The table lists bulk modulus, effective hole mass and band gap for 18 crystals of three elements. All values were calculated with optB88-vdW in SIESTA.

```json
[
  {"crystal": "Al4PN3", "structure": "Cm", "bulk modulus (GPa)": 141, "hole mass (mₑ)": 0.4, "band gap (eV)": 0.40},
  {"crystal": "Zn4TeSe3", "structure": "R3m", "bulk modulus (GPa)": 60, "hole mass (mₑ)": 0.2, "band gap (eV)": 0.44},
  {"crystal": "TaBiBr8", "structure": "P2/m", "bulk modulus (GPa)": 20, "hole mass (mₑ)": 0.8, "band gap (eV)": 0.55},
  {"crystal": "Sc4GeTe7", "structure": "P-3m1", "bulk modulus (GPa)": 42, "hole mass (mₑ)": 0.4, "band gap (eV)": 0.58},
  {"crystal": "PtSnS4", "structure": "C2/m", "bulk modulus (GPa)": 40, "hole mass (mₑ)": 0.6, "band gap (eV)": 0.59},
  {"crystal": "Al3BiSb2", "structure": "I-4m2", "bulk modulus (GPa)": 46, "hole mass (mₑ)": 0.1, "band gap (eV)": 0.62},
  {"crystal": "GaInS2", "structure": "R3m", "bulk modulus (GPa)": 30, "hole mass (mₑ)": 0.2, "band gap (eV)": 0.67},
  {"crystal": "GaInS2", "structure": "P-6m2", "bulk modulus (GPa)": 35, "hole mass (mₑ)": 0.3, "band gap (eV)": 0.71},
  {"crystal": "B2PN", "structure": "P-4m2", "bulk modulus (GPa)": 215, "hole mass (mₑ)": 0.3, "band gap (eV)": 0.74},
  {"crystal": "Al3Sb2As", "structure": "I-4m2", "bulk modulus (GPa)": 55, "hole mass (mₑ)": 0.2, "band gap (eV)": 0.96},
  {"crystal": "Ge3SnS4", "structure": "Pm", "bulk modulus (GPa)": 25, "hole mass (mₑ)": 0.4, "band gap (eV)": 1.04},
  {"crystal": "Al2SeS", "structure": "R3m", "bulk modulus (GPa)": 31, "hole mass (mₑ)": 0.5, "band gap (eV)": 1.34},
  {"crystal": "YGaN2", "structure": "R-3m", "bulk modulus (GPa)": 171, "hole mass (mₑ)": 0.7, "band gap (eV)": 1.56},
  {"crystal": "YAlN2", "structure": "P3m1", "bulk modulus (GPa)": 130, "hole mass (mₑ)": 1.7, "band gap (eV)": 2.02},
  {"crystal": "KPbCl3", "structure": "cubic perovskite", "bulk modulus (GPa)": 25, "hole mass (mₑ)": 0.2, "band gap (eV)": 2.16},
  {"crystal": "GaBN2", "structure": "R3m", "bulk modulus (GPa)": 225, "hole mass (mₑ)": 0.6, "band gap (eV)": 3.01},
  {"crystal": "Li2AgI3", "structure": "Cmc2_1", "bulk modulus (GPa)": 18, "hole mass (mₑ)": 1.0, "band gap (eV)": 3.15},
  {"crystal": "ZnBeS2", "structure": "P3m1", "bulk modulus (GPa)": 75, "hole mass (mₑ)": 0.6, "band gap (eV)": 3.22}
]
```

No clear link between the band gap and the bulk modulus appears in these data. Of the crystals in the table, GaBN2 has the highest bulk modulus, at 225 GPa. The lowest bulk modulus belongs to Li2AgI3, at 18 GPa. In the table, 5 crystals contain nitrogen. Their mean bulk modulus is 176 GPa, against 39 GPa for the rest.